The following table contains the ionisation energy, minimum direct gap and electron affinity of 8 films with (100) faces. These values were obtained by calculation with vdW-DF, run in SIESTA 5.4.2. The crystal structures had been relaxed with PBEsol before these calculations were made.

\begin{tabular}{lrrrrr}
\hline
crystal & crystal structure & film & ionisation energy (eV) & minimum direct gap (eV) & electron affinity (eV) \\
\hline
MgCd4Te3Se2(100) & I-4m2 & 4.5 Å & 5.32 & 2.085 & 3.24 \\
Sr2ZrTiO6(100) & I4/m & 11.2 Å & 5.96 & 3.059 & 2.91 \\
Si2Sn(100) & Imma & 4.0 Å, H-capped & 5.01 & 1.499 & 3.51 \\
Pb5Te2Se3(100) & C2/m & 6.4 Å & 4.58 & 0.847 & 3.73 \\
MgSiO3(100) & C2/m & 12.3 Å & 7.84 & 4.897 & 3.09 \\
GaIn2As3(100) & I-4m2 & 8.4 Å & 4.86 & 0.987 & 3.88 \\
SiGeO4(100) & P2\_1 & 4.4 Å & 8.40 & 4.234 & 4.26 \\
SiGe4(100) & C2/m & 17.2 Å, H-capped & 4.60 & 1.126 & 3.76 \\
\hline
\end{tabular}

The ionisation energy ranged from 4.58 eV for Pb5Te2Se3(100) to 8.40 eV for SiGeO4(100). Crystals with a larger minimum direct gap tended to have a higher ionisation energy as well. One exception was MgSiO3(100), whose minimum direct gap of 4.897 eV was larger than the 4.234 eV of SiGeO4(100), while its ionisation energy, 7.84 eV, was lower than that of SiGeO4(100), 8.40 eV. Splitting the table gave a mean ionisation energy of 7.40 eV for the 3 crystals that contain oxygen and of 4.87 eV for the others.